### The band gap, electron affinity and ionisation energy of films that contain nitrogen from calculation

For each of 10 films that contain nitrogen, the table gives the band gap, electron affinity and ionisation energy as calculated with PBE in SIESTA. For the structures, I used the result of a relaxation with PBEsol done before these runs.

```
crystal         crystal structure                     film  band gap (eV)  electron affinity (eV)  ionisation energy (eV)
Ca3AsN(001)                  Pnma                   10.0 Å          0.752                     0.5                   1.256
ScGa2N3(110)                    –  10 Å, Sc at the surface          1.434                     1.3                   2.742
Ca3BN3(110)                P4/mmm                   12.5 Å          0.869                     1.4                   2.265
BaCSNCl(010)               P2_1/m                    6.9 Å          3.851                     1.4                   5.252
MgSiN2(100)                Pna2_1                    5.3 Å          2.511                     2.2                   4.684
Y2Sc2InN5(110)               I4mm                    7.0 Å          0.940                     2.2                   3.189
AlN(11-20)               wurtzite                    9.4 Å          3.116                     2.7                   5.817
Ga2PN(100)                 Pmn2_1                    7.0 Å          2.059                     3.4                   5.450
ScInN2(10-10)                R-3m                    3.8 Å          0.546                     3.6                   4.157
BN(110)               zinc blende                    5.1 Å          2.530                     4.0                   6.499
```

The ionisation energy and the band gap tend to move together in this set: crystals with a higher ionisation energy usually have a larger band gap. ScInN2(10-10) does not follow this: its ionisation energy is higher than that of ScGa2N3(110) (4.157 eV against 2.742 eV), yet its band gap is smaller (0.546 eV against 1.434 eV). Comparing BN(110) with BaCSNCl(010) gives another exception, since for BN(110) a higher ionisation energy (6.499 eV against 5.252 eV) comes together with a band gap that is smaller (2.530 eV against 3.851 eV). The largest band gap in the table belongs to BaCSNCl(010) (3.851 eV), the smallest to ScInN2(10-10) (0.546 eV).